The table lists 11 crystals of the CdI2 type with their Young's modulus, elastic constant C12, density of states near the Fermi level and elastic constant C11. We calculate all values with rev-vdW-DF2 in VASP 6.6.1.

| crystal | Young's modulus (GPa) | C12 (GPa) | DOS within 0.2 eV of the Fermi level (states/eV per atom) | C11 (GPa) |
|---|---|---|---|---|
| FeBr2 | 32.6 | 18 | 0.941 | 65.85 |
| CoI2 | 35.0 | 35 | 0.837 | 82.64 |
| GeSe2 | 42.6 | 41 | 0.316 | 101.80 |
| HfTe2 | 52.8 | 14 | 0.278 | 77.02 |
| ZrTe2 | 53.5 | 15 | 0.336 | 72.45 |
| TiTe2 | 56.8 | 21 | 0.486 | 83.09 |
| TiS2 | 74.5 | 29 | 0.166 | 143.36 |
| TaSe2 | 74.8 | 24 | 0.516 | 138.80 |
| PtTe2 | 87.6 | 51 | 0.429 | 150.87 |
| TaS2 | 87.8 | 33 | 0.490 | 176.12 |
| VS2 | 91.0 | 31 | 0.726 | 183.42 |

Compare the elastic constant C12 with the density of states near the Fermi level. No clear trend links them in this set. At the top of the density of states near the Fermi level scale stands FeBr2, with 0.941 states/eV per atom. At the bottom stands TiS2, with 0.166 states/eV per atom. Replace one element by the next one down its group: TiTe2 0.486 states/eV per atom, ZrTe2 0.336 states/eV per atom, HfTe2 0.278 states/eV per atom. The density of states near the Fermi level decreases at each step.